Table of mean nearest-neighbour distance, band gap and formation energy for crystals of four elements

The table lists mean nearest-neighbour distance, band gap and formation energy for 11 crystals of four elements, calculated with PBEsol in Quantum ESPRESSO. Mean atomic mass: obtained from the formula, not computed.

```
crystal       structure  mean nearest-neighbour distance (Å)  band gap (eV)  formation energy (eV/atom)  mean atomic mass (u)
Li4SiGeO6            Cm                               1.7562            4.2                      −2.320                    19
YScAl2N4           P2/m                               2.1417            0.6                      −1.504                    30
Zr3Ti2NbN6         C2/m                               2.1827            0.0                      −1.788                    46
Cs4HfPbCl12        R-3m                               2.7534            1.6                      −1.770                    75
Al3In5Sb6As2         Pm                               2.6425            0.0                      −0.111                    96
Cs2PdPt2S4         C2/m                               2.6229            1.2                      −0.796                    99
Al4InSb2As3          Cm                               2.5145            0.9                      −0.248                    69
LaYGa2O6         P4/mmm                               2.0703            3.0                      −2.639                    46
Cs3Rb3Au2Ge8       Pmm2                               2.9139            0.8                      −0.272                   102
La6ZnAlC2        P4/mmm                               2.7726            0.0                      −0.101                    95
TaIr6SiGe           P-6                               2.5706            0.0                      −0.244                   159
```

A larger band gap mostly goes with a lower formation energy in this set. Against the trend, Al4InSb2As3, although its band gap (0.9 eV) is larger than that of Zr3Ti2NbN6 (0.0 eV), has a formation energy of −0.248 eV/atom, which is higher than the −1.788 eV/atom of Zr3Ti2NbN6. Band gaps calculated with PBEsol are usually smaller than measured ones.